## Point defects in crystals that contain silicon: density of states near the Fermi level and substitution energy

The table lists the density of states near the Fermi level and substitution energy of 14 point defects in crystals that contain silicon, all calculated with PBE in CP2K.

```
crystal      crystal structure                      defect  DOS within 0.4 eV of the Fermi level (states/eV per atom)  substitution energy (eV)
Si4GeC                      Cm   B-doped, cell of 36 atoms                                                      0.079                      -0.7
SiGe6C                    P3m1  Bi-doped, cell of 32 atoms                                                      0.142                       1.4
W3MoSi8                   P2/m  As-doped, cell of 24 atoms                                                      0.179                       1.3
MoSiGe                    I4mm   W-doped, cell of 27 atoms                                                      0.194                       0.4
CoNi3Si8                 Pm-3m  Sb-doped, cell of 24 atoms                                                      0.262                       2.2
PtSi                      Pnma  Au-doped, cell of 32 atoms                                                      0.271                       1.8
TaSiC2                  P6_3mc  Al-doped, cell of 32 atoms                                                      0.314                      -0.5
TaSiGe                  P3_212  Sn-doped, cell of 27 atoms                                                      0.350                       4.4
CoNi3Si4                    R3  Ge-doped, cell of 32 atoms                                                      0.366                       0.8
Ni3PtSi2Ge2               Amm2  Zn-doped, cell of 32 atoms                                                      0.369                       1.7
ZrTi3Si4                    Pm  Mg-doped, cell of 32 atoms                                                      0.440                       2.5
LuRu2Si2                I4/mmm  Ni-doped, cell of 25 atoms                                                      0.619                       2.3
Mo5Si3                P6_3/mcm  Nb-doped, cell of 32 atoms                                                      0.792                      -0.8
La3Si2                  P4/mbm  Lu-doped, cell of 30 atoms                                                      0.952                      -0.2
```

The highest density of states near the Fermi level belongs to Lu-doped La3Si2 (0.952 states/eV per atom) and the lowest to B-doped Si4GeC (0.079 states/eV per atom). Between substitution energy and density of states near the Fermi level the table reveals no consistent trend. Averaged over the 3 crystals that contain carbon, the density of states near the Fermi level is 0.178 states/eV per atom, against 0.436 states/eV per atom for the others.